Using SevenNet 0.13.0 with SevenNet-l3i5, longitudinal speed of sound, formation energy and Debye temperature were computed for 11 crystals of space group P3m1, and these values make up the table below.

| crystal | longitudinal speed of sound (km/s) | formation energy (eV/atom) | elastic Debye temperature (K) |
|---|---|---|---|
| MgZnO2 | 6.6 | -2.04 | 467.6 |
| Y2Sc3AlN6 | 8.1 | -1.66 | 670.1 |
| BaTiSe3 | 3.5 | -1.22 | 153.5 |
| ScGaN2 | 7.0 | -1.03 | 473.6 |
| TiTa2Nb5C4 | 5.8 | -0.55 | 408.2 |
| Sr4Li4AlSn3 | 3.5 | -0.43 | 211.2 |
| NbWC | 5.1 | -0.25 | 347.7 |
| Ga2InSbAs2 | 3.7 | -0.22 | 221.4 |
| Si7Ge5 | 6.2 | 0.01 | 403.4 |
| Nb2GeC | 4.7 | 0.02 | 254.3 |
| TiGeC2 | 7.3 | 0.13 | 504.8 |

Reading down the column, TiGeC2 has the highest formation energy, 0.13 eV/atom, and MgZnO2 the lowest, -2.04 eV/atom. Within this table, Debye temperature and formation energy show no clear relation. For MgZnO2 the Debye temperature is 467.6 K, for ScGaN2 it is 473.6 K, nearly equal. Their formation energy, however, is -2.04 eV/atom and -1.03 eV/atom respectively. Splitting the table helps. For the 3 crystals that contain germanium, the mean formation energy is 0.05 eV/atom, and for the remaining ones it is -0.93 eV/atom. Not all of the crystals here need be makeable, and calculations of this kind cannot settle that. Some exist only on paper.